The table lists the outward shift of the neighbours and defect formation energy of 17 point defects in crystals that contain nitrogen. I calculated all values with PBEsol in VASP.

| crystal | crystal structure | defect | mean outward shift of neighbours (Å) | defect formation energy (eV) |
|---|---|---|---|---|
| AlInBN3 | Cm | Al-on-In antisite (site 2 of 2), cell of 36 atoms | −0.190 | −3.09 |
| Hf4C3N | R-3m | N-on-C antisite (site 1 of 2), cell of 32 atoms | 0.009 | −2.02 |
| AlGaIn2N4 | P3m1 | Ga-on-In antisite (site 2 of 2), cell of 32 atoms | −0.145 | −1.36 |
| Sc2GaIn2N5 | R3m | Ga-on-In antisite (site 1 of 2), cell of 30 atoms | −0.097 | −0.46 |
| TaNbCN | P3m1 | Ta-on-Nb antisite, cell of 36 atoms | −0.007 | −0.03 |
| AlInSbN | R3m | Sb vacancy, cell of 27 atoms | −0.490 | 0.33 |
| ZrTiNbN3 | I4mm | Nb-on-Zr antisite, cell of 30 atoms | −0.013 | 1.31 |
| TiN | NiAs type | N vacancy, cell of 35 atoms | 0.056 | 2.79 |
| MgSe3N | – | Se-on-Mg antisite, sheet, cell of 30 atoms | 0.096 | 2.83 |
| InAlN2 | R-3m | In-on-Al antisite, cell of 28 atoms | 0.127 | 3.34 |
| ZrHf3N4 | P4/mmm | N vacancy (next to 5 Hf and 1 Zr), cell of 31 atoms | 0.020 | 3.57 |
| ZrHf4N5 | R-3m | N vacancy (site 1 of 3), cell of 29 atoms | 0.045 | 3.58 |
| HfTi3C2N2 | P4/mmm | Ti vacancy (next to 2 C and 4 N), cell of 31 atoms | 0.111 | 5.35 |
| InN | wurtzite | In vacancy, cell of 35 atoms | 0.223 | 6.50 |
| Si2SnN4 | Cc | Sn vacancy, cell of 27 atoms | −0.120 | 7.23 |
| Sc3AlN4 | R-3m | Al vacancy, cell of 31 atoms | 0.120 | 8.16 |
| ScInN2 | P4/mmm | Sc vacancy, cell of 31 atoms | 0.145 | 8.85 |

The largest outward shift of the neighbours in the table belongs to the In vacancy in InN (0.223 Å), the smallest to the Sb vacancy in AlInSbN (−0.490 Å). Crystals with a higher defect formation energy mostly have a larger outward shift of the neighbours as well. An exception to this is the Sn vacancy in Si2SnN4. Its defect formation energy (7.23 eV) is higher than that of the N vacancy in TiN (2.79 eV), yet its outward shift of the neighbours (−0.120 Å) is smaller than the 0.056 Å of the N vacancy in TiN. Averaged over the 5 crystals that contain aluminium, the outward shift of the neighbours is −0.116 Å. For the rest it is 0.039 Å. The defects carry no charge, and each energy is for exchange of atoms with the pure elements.